The table lists surface energy and mean nearest-neighbour distance for 12 films that contain antimony. All values were calculated with SevenNet-l3i5 in SevenNet 0.13.0.

| crystal | crystal structure | film | surface energy (J/m²) | mean nearest-neighbour distance (Å) |
|---|---|---|---|---|
| In2SbAs(11-20) | R3m | 8.9 Å | 0.30 | 2.7282 |
| Al5GaSb6(010) | Cm | 19.8 Å | 0.48 | 2.6731 |
| NaFe2Sb2(100) | I4/mmm | 6.9 Å | 0.63 | 2.6249 |
| Al2Ga3Sb4P(100) | Imm2 | 4.2 Å | 0.43 | 2.5494 |
| LaAlNiSb(100) | Pmn2_1 | 4.2 Å | 0.64 | 2.5490 |
| GaInSbP(11-20) | P3m1 | 8.5 Å | 0.21 | 2.5219 |
| AlGaSbAs(11-20) | P3m1 | 8.4 Å | 0.44 | 2.5103 |
| Al3SbAs2(100) | Imm2 | 6.2 Å | 0.58 | 2.5036 |
| AlGaSbP(11-20) | R3m | 6.2 Å | 0.52 | 2.4383 |
| Ga2SbP(100) | Pmn2_1 | 4.1 Å | 0.38 | 2.3843 |
| GaInSbN(11-20) | R3m | 7.8 Å | 0.26 | 2.1430 |
| Sb3N5(001) | Cmcm | 15.6 Å | 1.29 | 2.0576 |

Of all entries, Sb3N5(001) has the highest surface energy (1.29 J/m²) and GaInSbP(11-20) the lowest (0.21 J/m²). In this table, the surface energy does not follow the mean nearest-neighbour distance in any clear way. Averaged over the 3 crystals that contain indium, the surface energy is 0.26 J/m². Over the remaining crystals it is 0.60 J/m².